Density, longitudinal speed of sound, elastic constant C11 and lattice parameter c for crystals with the wurtzite structure

The data cover 13 crystals with the wurtzite structure. Their density, longitudinal speed of sound, elastic constant C11 and lattice parameter c were computed in UPET at the PET-MAD-S 1.6+D3(BJ) level.

| crystal | density (g/cm³) | longitudinal speed of sound (km/s) | C11 (GPa) | c (Å) |
|---|---|---|---|---|
| BN | 3.52 | 15.78 | 926 | 4.1996 |
| InN | 6.94 | 5.56 | 224 | 5.6844 |
| GaP | 4.19 | 6.00 | 157 | 6.3111 |
| AlAs | 3.74 | 5.77 | 131 | 6.5648 |
| GaAs | 5.35 | 4.75 | 126 | 6.5711 |
| BeTe | 5.09 | 4.57 | 112 | 6.5396 |
| GaSb | 5.59 | 4.09 | 97 | 7.1011 |
| InAs | 5.63 | 4.07 | 95 | 7.0530 |
| AlSb | 4.25 | 4.58 | 93 | 7.1304 |
| InSb | 5.71 | 3.56 | 75 | 7.5712 |
| HgTe | 7.80 | 2.76 | 61 | 7.6002 |
| CdTe | 5.77 | 3.15 | 58 | 7.5489 |
| MgTe | 3.80 | 3.71 | 53 | 7.4241 |

Among these crystals, the elastic constant C11 is highest for BN (926 GPa). It is lowest for MgTe (53 GPa). Crystals with a higher elastic constant C11 mostly have a smaller lattice parameter c. This is a tendency, and exceptions occur. InSb and MgTe form an exception. The elastic constant C11 of InSb is 75 GPa, against 53 GPa for MgTe. The lattice parameter c of InSb is 7.5712 Å, which is larger than the 7.4241 Å of MgTe.